Calculated volume per atom and estimated Vickers hardness of crystals that contain aluminium

The table lists 8 crystals that contain aluminium with their volume per atom and estimated Vickers hardness. All values come from PET-OMat-S+D3(BJ) calculations run in UPET 0.3.1.

| crystal | volume per atom (Å³) | estimated Vickers hardness (GPa) |
|---|---|---|
| AlGa9In2N12 (P31m) | 12.070 | 15 |
| AlGa4In2N7 (Imm2) | 12.450 | 13 |
| AlGa2In2P5 (C2) | 22.212 | 6 |
| Al6GaAs7 (I-4m2) | 22.802 | 6 |
| Al2GaAs3 (Cc) | 22.831 | 6 |
| AlGaInAs3 (P1) | 24.585 | 5 |
| AlIn4As5 (I-4m2) | 27.294 | 4 |
| InAlSb2 (P3m1) | 31.990 | 3 |

InAlSb2 has the largest volume per atom here, 31.990 Å³. AlGa9In2N12 has the smallest, 12.070 Å³. Now compare the volume per atom with the estimated Vickers hardness. Crystals whose volume per atom is larger mostly have a lower estimated Vickers hardness. This is a tendency, not a strict rule.